Band gaps of crystals of space group P6/mmm that contain oxygen

For 6 crystals of space group P6/mmm that contain oxygen, the table gives the band gaps. These values come from calculations with PBE, carried out in GPAW 26.7.0. The mean atomic mass is not a calculated result. It follows directly from the formula.

\begin{tabular}{lrr}
\hline
crystal & mean atomic mass (u) & band gap (eV) \\
\hline
KAs4ClO6 & 39 & 3.052 \\
KAs4BrO6 & 43 & 2.749 \\
Y2O3 & 45 & 1.893 \\
KAs4IO6 & 47 & 2.348 \\
ReMoO6 & 47 & 0.000 \\
Cs2Zn3N2O & 63 & 0.000 \\
\hline
\end{tabular}

The mean atomic mass and the band gap tend to run against each other. Where the mean atomic mass is higher, the band gap is mostly smaller. KAs4IO6 does not fit this tendency: its mean atomic mass is higher than that of Y2O3 (47 u against 45 u), yet its band gap is larger (2.348 eV against 1.893 eV).